## Results for crystals that contain tantalum: shear modulus, formation energy and transverse speed of sound

For 10 crystals that contain tantalum, the shear modulus, formation energy and transverse speed of sound were calculated with PBEsol using VASP, and the results are given below.

\begin{tabular}{lrrrr}
\hline
crystal & structure & shear modulus (GPa) & formation energy (eV/atom) & transverse speed of sound (km/s) \\
\hline
YTaSi2O8 & I-4 & 104.9 & -3.04 & 4.1 \\
TaNb3B4 & Pm-3m & 167.3 & -0.65 & 4.4 \\
TiTaCo6 & P-6m2 & 121.8 & -0.26 & 3.4 \\
Ta4AsP3 & C2 & 123.1 & -0.90 & 3.2 \\
TaN & WC type & 256.1 & -1.36 & 4.1 \\
Ta2NbCN2 & P3m1 & 217.2 & -1.02 & 4.1 \\
TaGaO4 & P2/c & 89.2 & -2.53 & 3.3 \\
TaPd & R-3m & 74.0 & -0.15 & 2.2 \\
ZrTa2B6 & R-3m & 227.5 & -0.85 & 4.7 \\
Ti2TaB6 & R-3m & 260.4 & -1.02 & 6.0 \\
\hline
\end{tabular}

No clear relation between transverse speed of sound and formation energy was seen in this table. Of all entries, the formation energy of TaPd was highest (−0.15 eV/atom), and that of YTaSi2O8 was lowest (−3.04 eV/atom).